# Minimum optical phonon frequency and elastic constant C12 of crystals that contain selenium

Listed here are 11 crystals that contain selenium together with their minimum optical phonon frequency and elastic constant C12, each obtained from a PET-OMat-S calculation in UPET.

| crystal | min. optical phonon at Γ (cm⁻¹) | C12 (GPa) |
|---|---|---|
| Ba2AlPSe6 (P4/mmm) | −310 | 31.6 |
| PtGeTeSe (P4/mmm) | −86 | 106.4 |
| Mn4Hg2SeS5 (P3m1) | 17 | 44.2 |
| Mg3ZnSe4 (R-3m) | 37 | 41.1 |
| Y4Se3 (R-3m) | 64 | 31.4 |
| Zn2HgTe2Se (I-4m2) | 28 | 19.2 |
| Mg2SeS (P3m1) | 69 | 42.9 |
| HgPd2Se3 (P-3m1) | 51 | 35.2 |
| Zn8Se3S5 (P3m1) | 29 | 46.2 |
| Be3CdSeS3 (R3m) | 47 | 35.5 |
| Zn2CdSe2S (I-4m2) | 50 | 25.1 |

At 69 cm⁻¹, the minimum optical phonon frequency of Mg2SeS is the highest listed, whereas that of Ba2AlPSe6, at −310 cm⁻¹, is the lowest. Within this table there is no discernible connection between the elastic constant C12 and the minimum optical phonon frequency. Imaginary phonon frequencies are written as negative numbers in this table, and any such entry means that the structure is not stable in this form.